**Survey of electron affinity, ionisation energy and minimum direct gap in films with (110) faces**

We ran HSE06 calculations in VASP 6.6.1 for 15 films with (110) faces. The table gives the resulting electron affinity, ionisation energy and minimum direct gap for each of them. Before these calculations, all structures had been relaxed with PBEsol.

```
crystal          crystal structure                     film  electron affinity (eV)  ionisation energy (eV)  minimum direct gap (eV)
GeSn(110)              zinc blende          4.3 Å, H-capped                   3.024                    5.28                    2.580
MoSnO4(110)                 I4_1md                    4.7 Å                   3.526                    7.30                    3.885
Cs2PtI2Br4(110)                  –    8 Å, I at the surface                   4.547                    6.29                    1.826
InN(110)               zinc blende                   10.6 Å                   4.726                    5.83                    1.144
ScAlN2(110)                 P4/mmm                    8.6 Å                   1.731                    4.25                    2.518
AlN(110)                         –  11 Å, Al at the surface                   2.610                    6.46                    4.007
CdS(110)                 rock salt                   13.3 Å                   4.793                    5.49                    0.845
BeSe(110)              zinc blende                    7.3 Å                   3.157                    6.64                    4.050
Na2Mg2SbAs(110)               Pmma                    4.5 Å                   2.475                    4.06                    1.581
ZnCdTe2(110)                 I-42d                   11.1 Å                   3.323                    5.68                    2.362
K2NaF3(110)                      –  11 Å, Na at the surface                   1.316                    7.80                    6.487
Ga2Cu2Te3S(110)                  –    8 Å, S at the surface                   3.754                    5.56                    1.875
SrF2(110)                 fluorite                   14.3 Å                   0.910                    8.03                    7.124
GaCuTe2(110)                 I-42d                    8.5 Å                   3.665                    5.26                    1.911
Ti2Rh2SbAs(110)                  –   8 Å, Sb at the surface                   3.985                    4.42                    0.433
```

The minimum direct gap spans from 0.433 eV for Ti2Rh2SbAs(110) up to 7.124 eV for SrF2(110). There is a general tendency for a larger minimum direct gap to come with a smaller electron affinity, with some exceptions. Not every crystal fits, though. MoSnO4(110) has a minimum direct gap of 3.885 eV against 1.581 eV for Na2Mg2SbAs(110), but its electron affinity, at 3.526 eV, is larger than the 2.475 eV of Na2Mg2SbAs(110).